The table collects calculated maximum atomic spin moment and density of states near the Fermi level for 10 point defects in crystals that contain aluminium. The method was r2SCAN, and the unnamed program. The calculations use structures that had previously been relaxed with PBEsol.

\begin{tabular}{lrrrr}
\hline
crystal & crystal structure & defect & max. spin moment of an atom (μB) & DOS within 0.4 eV of the Fermi level (states/eV per atom) \\
\hline
AlCo & C2/m & Al vacancy, cell of 35 atoms & 1.4 & 0.591 \\
Al3CoNi2 & P-3m1 & Ni-on-Al antisite (next to 2 Co and 6 Ni), cell of 36 atoms & 1.3 & 0.398 \\
Al2CoAg & P4/mmm & Co-on-Ag antisite, cell of 32 atoms & 1.3 & 0.295 \\
AlCoCu2 & R-3m & Cu vacancy, cell of 35 atoms & 2.0 & 0.485 \\
Al2Ni3 & P4/mmm & Pd-doped, cell of 40 atoms & 0.5 & 0.593 \\
AlCo2 & P-3m1 & Al vacancy, cell of 35 atoms & 2.2 & 0.592 \\
Al5Ni3 & C2/m & 16.7\% Fe & 2.3 & 0.387 \\
Al4CoNi3 & Im-3m & Al vacancy, cell of 31 atoms & 1.2 & 0.355 \\
Al4CoNiPt2 & Amm2 & 25\% Cu, +1.5\% biaxial strain in the (001) plane & 1.3 & 0.326 \\
Al4CoCu2Ir & Cmm2 & Fe-doped, cell of 32 atoms & 2.2 & 0.145 \\
\hline
\end{tabular}

The density of states near the Fermi level and the maximum atomic spin moment of these crystals do not appear to be related in any clear way. Of all the crystals listed, Al5Ni3 with 16.7% Fe has the largest maximum atomic spin moment (2.3 μB) and Pd-doped Al2Ni3 the smallest (0.5 μB).